The following table summarises the density, band gap and volume per atom of 16 crystals that contain zinc, each calculated with PBEsol as implemented in Quantum ESPRESSO 7.5.

| crystal | structure | density (g/cm³) | band gap (eV) | volume per atom (Å³) |
|---|---|---|---|---|
| Ba3Sr3Zn2N6 | P-6 | 5.255 | 0.0 | 20.081 |
| Ba3ZnCd2 | P-3m1 | 5.614 | 0.0 | 34.618 |
| ZnCd3Hg4Te8 | Cm | 6.848 | 0.0 | 33.732 |
| Zn3SbN | Pm-3m | 7.321 | 0.0 | 15.057 |
| ZnCd3 | Cu3Au type | 8.719 | 0.0 | 19.170 |
| ZnAu5Pt6 | P-6m2 | 19.651 | 0.0 | 15.637 |
| ZnPt3 | Cu3Au type | 18.651 | 0.0 | 14.482 |
| Zn5Te2S3 | R3m | 5.004 | 0.2 | 22.506 |
| Zn4Hg2Te4SeS | C2 | 6.460 | 0.2 | 27.505 |
| Zn2Cd2TeSe3 | P3m1 | 5.613 | 0.4 | 26.631 |
| ZnHg2PbS4 | R3m | 6.512 | 0.5 | 25.564 |
| Mg3Zn3P4 | P-43m | 3.409 | 0.8 | 19.144 |
| Zn3CdTe4 | P-43m | 5.762 | 1.0 | 29.502 |
| Li2ZnGeTe2Se2 | P1 | 4.537 | 1.3 | 25.851 |
| Mg3ZnSeS3 | Pmm2 | 2.899 | 2.5 | 22.443 |
| Rb4SrMgZn2F12 | I4/mmm | 4.430 | 4.7 | 15.228 |

The density ranges from 2.899 g/cm³ for Mg3ZnSeS3 to 19.651 g/cm³ for ZnAu5Pt6. In most cases, a larger band gap goes together with a lower density. ZnHg2PbS4 is an exception to this trend: its band gap is larger than that of Ba3Sr3Zn2N6 (0.5 eV against 0.0 eV), yet its density is higher (6.512 g/cm³ against 5.255 g/cm³). The 3 crystals that contain magnesium have a mean density of 3.579 g/cm³, compared with 8.150 g/cm³ for the remaining crystals.